Listed are 9 single layers together with their electron affinity, band gap and ionisation energy. The numbers come from calculations with optB88-vdW, run in CP2K. Be aware that the structures were not relaxed with the same method. The relaxation was done earlier with r2SCAN+D3(BJ).

| crystal | electron affinity (eV) | band gap (eV) | ionisation energy (eV) |
|---|---|---|---|
| ZrHfSn2S8 | 5.596 | 1.357 | 6.95 |
| BiBr3 | 4.551 | 2.947 | 7.50 |
| Sb2S2O | 3.557 | 1.953 | 5.51 |
| AgNO2 | 5.390 | 1.136 | 6.53 |
| Ga5InTe6 | 3.709 | 1.409 | 5.12 |
| HfS2 | 5.355 | 1.413 | 6.77 |
| SiP | 4.059 | 1.988 | 6.05 |
| ZrHf2Se4S2 | 5.265 | 0.840 | 6.11 |
| InSe | 4.647 | 1.544 | 6.19 |

There is a general tendency for a larger electron affinity to go with a higher ionisation energy. Do not expect it to hold for every pair. Compare AgNO2 with BiBr3. The electron affinity is 5.390 eV for AgNO2 and 4.551 eV for BiBr3, so AgNO2 has the larger electron affinity. Even so, its ionisation energy is lower: 6.53 eV against 7.50 eV.